This table contains 20 point defects in crystals that contain cobalt. Their change in volume per atom and distance to the site's neighbours were not taken from experiment but calculated with CHGNet 0.3.0 in the chgnet package.

\begin{tabular}{lrrrr}
\hline
crystal & crystal structure & defect & change in volume (\%) & mean distance to neighbours (Å) \\
\hline
CoNi3Si8 & Cmmm & 12.5\% As & 2.561 & 2.618 \\
Co3NiSi8 & Pm-3m & 12.5\% As & 2.347 & 2.402 \\
Co & hcp & 4.17\% Pt & 2.002 & 2.565 \\
Mn2FeCo3Ni6 & Pmm2 & 8.33\% Li & 0.329 & 2.521 \\
Co3RuSi4 & R3 & Pt-doped, cell of 32 atoms & 2.260 & 2.680 \\
Co3Pb2S2 & R-3m & 12.5\% Al & -2.365 & 2.735 \\
Al2CoO4 & spinel & Au-doped, cell of 28 atoms & 2.975 & 2.138 \\
MnCo2Ge & Heusler & 6.25\% Ni & 0.037 & 2.504 \\
Hf2CoCuGe2 & R3m & Ru-doped, cell of 24 atoms & 1.664 & 2.618 \\
FeCo & P-3m1 & 5.56\% Ni, +1.5\% biaxial strain in the (0001) plane & 0.112 & 2.490 \\
Co4Si3Ge & R3 & 12.5\% Pt & 4.685 & 2.653 \\
Al4Co2CuIr & R-3m & Fe-doped, cell of 32 atoms & -0.384 & 2.475 \\
V3Co & Pm-3n & 25\% Ga & 2.284 & 2.653 \\
CaCo2As2 & I4/mmm & 25\% Cu & 2.384 & 2.434 \\
ScCo2 & cubic Laves & 12.5\% Zr & -0.060 & 2.874 \\
VCo2WSi2 & Pmc2\_1 & 12.5\% Ni & 0.108 & 2.609 \\
FeCoB2 & Amm2 & 16.7\% Ni, +2\% biaxial strain in the (100) plane & 0.230 & 2.163 \\
TiCo2 & cubic Laves & 12.5\% Zr & 1.918 & 2.874 \\
Mg2CoO4 & spinel & Pd-doped, cell of 28 atoms & 2.482 & 1.979 \\
CoF2 & P4\_2/mnm & Fe-doped, −1.6\% biaxial strain in the (001) plane, cell of 24 atoms & 0.806 & 2.089 \\
\hline
\end{tabular}

Although the distance to the site's neighbours is almost equal for Ru-doped Hf2CoCuGe2 and Co4Si3Ge with 12.5% Pt, at 2.618 Å and 2.653 Å, the change in volume per atom differs markedly: 1.664 % for Ru-doped Hf2CoCuGe2 against 4.685 % for Co4Si3Ge with 12.5% Pt. In this table, the change in volume per atom does not follow the distance to the site's neighbours in any clear way.